Here we look at 16 crystals of three elements. Their band gaps, as listed below, are results of calculations with HSE06, performed in VASP 6.6.1. The crystal structures used here had previously been relaxed with PBEsol. Unlike the other columns, the mean atomic mass does not come from the calculations but from the formula of each crystal.

```
crystal      structure  band gap (eV)  mean atomic mass (u)
AlBiO4         P-42_1m           1.95                 49.99
BaPbSe2         P4/mmm           1.58                125.62
AlIn3N4             Pm           1.45                 53.43
InAu2N          P4/mmm           0.00                130.69
LaYO3            P-3m1           5.50                 55.16
CdPbTe2          P-4m2           1.10                143.70
KMgAs           P4/nmm           2.05                 46.11
AgAuI2             R3m           1.31                139.66
Ge3SnO8           Pmmm           2.94                 38.72
ZrHf3N4          Pm-3m           0.00                 85.34
Al2HgTe4           I-4           1.89                109.28
LiMgBi    half-Heusler           1.09                 80.08
KLiSe           P4/nmm           3.68                 41.67
Ga5AsP4             Cm           2.02                 54.74
KNaSe     half-Heusler           3.02                 47.02
FeAuSe2           Amm2           0.00                102.69
```

- There is a general tendency for the band gap to be smaller where the mean atomic mass is higher.
- The tendency does not hold for every pair. Compare BaPbSe2 and LiMgBi: BaPbSe2 has the higher mean atomic mass (125.62 u against 80.08 u), while its band gap is larger (1.58 eV against 1.09 eV).
- Compare LaYO3 with Ga5AsP4. With a mean atomic mass of 55.16 u and 54.74 u respectively, they are very close in this respect, whereas the band gap is 5.50 eV for LaYO3 and 2.02 eV for Ga5AsP4.
- Of the crystals in the table, 3 contain oxygen. Their mean band gap is 3.46 eV, whereas the remaining crystals have a mean of 1.48 eV.